## A table of change in volume per atom and distance to the site's neighbours for point defects in crystals that contain oxygen

For 8 point defects in crystals that contain oxygen, the following table gives the change in volume per atom and distance to the site's neighbours as calculated with MACE-MPA-0 in MACE 0.3.16.

| crystal | crystal structure | defect | change in volume (%) | mean distance to neighbours (Å) |
|---|---|---|---|---|
| ZrO2 | C2/m | 8.33% Y | 1.9 | 2.2856 |
| Mg5ZnO6 | Amm2 | 3.33% Li | -0.4 | 2.1251 |
| BaTiO3 | P4mm | Sr-doped, cell of 40 atoms | -1.1 | 2.8384 |
| NbVO4 | P-42_1m | 12.5% H | 3.9 | 2.2245 |
| Mg4Zn3O7 | R-3m | 11.1% Al | -0.2 | 1.9609 |
| Al2O3 | R-3 | 25% Ge | 12.8 | 2.1331 |
| SrFeCO2 | P4/mmm | Cr-doped, cell of 30 atoms | -0.1 | 1.9597 |
| MgZnO2 | R-3m | Cl-doped, cell of 28 atoms | 5.2 | 2.4198 |

Looking down the distance to the site's neighbours column, the largest value belongs to Sr-doped BaTiO3 (2.8384 Å) and the smallest to Cr-doped SrFeCO2 (1.9597 Å). For these crystals, the change in volume per atom and the distance to the site's neighbours appear to vary independently of each other.